## Mean nearest-neighbour distance, formation energy and band gap: results for crystals of space group C2/m that contain oxygen

For 13 crystals of space group C2/m that contain oxygen, we calculated mean nearest-neighbour distance, formation energy and band gap with PBEsol in SIESTA. The results are in the table.

| crystal | mean nearest-neighbour distance (Å) | formation energy (eV/atom) | band gap (eV) |
|---|---|---|---|
| GeO2 | 1.92 | -1.627 | 1.64 |
| Mo2S3O3 | 2.06 | -1.129 | 0.00 |
| LuGaO3 | 1.92 | -2.794 | 2.65 |
| MgTiO3 | 1.90 | -3.155 | 2.78 |
| Ti3NbO8 | 1.97 | -3.178 | 0.00 |
| Li2CoNiO4 | 1.95 | -1.531 | 0.00 |
| HfCdO3 | 2.06 | -2.563 | 2.54 |
| NaLi2Rh3O6 | 2.09 | -1.338 | 1.23 |
| NbNO | 1.94 | -1.938 | 1.66 |
| Sc2Ge2O7 | 1.83 | -2.567 | 4.00 |
| Au4PBrO4 | 2.18 | 0.237 | 0.00 |
| La4B2O5 | 1.94 | -2.491 | 0.00 |
| BaSrO4 | 1.85 | -2.060 | 2.55 |

Across the table, the mean nearest-neighbour distance ranges from 1.83 Å for Sc2Ge2O7 to 2.18 Å for Au4PBrO4. A larger mean nearest-neighbour distance tends to go with a smaller band gap. HfCdO3 is an exception. Its mean nearest-neighbour distance is larger than that of La4B2O5 (2.06 Å against 1.94 Å), but its band gap is larger (2.54 eV against 0.00 eV). With 1.95 Å and 1.94 Å, Li2CoNiO4 and NbNO are nearly equal in mean nearest-neighbour distance. Their band gap is not: 0.00 eV versus 1.66 eV.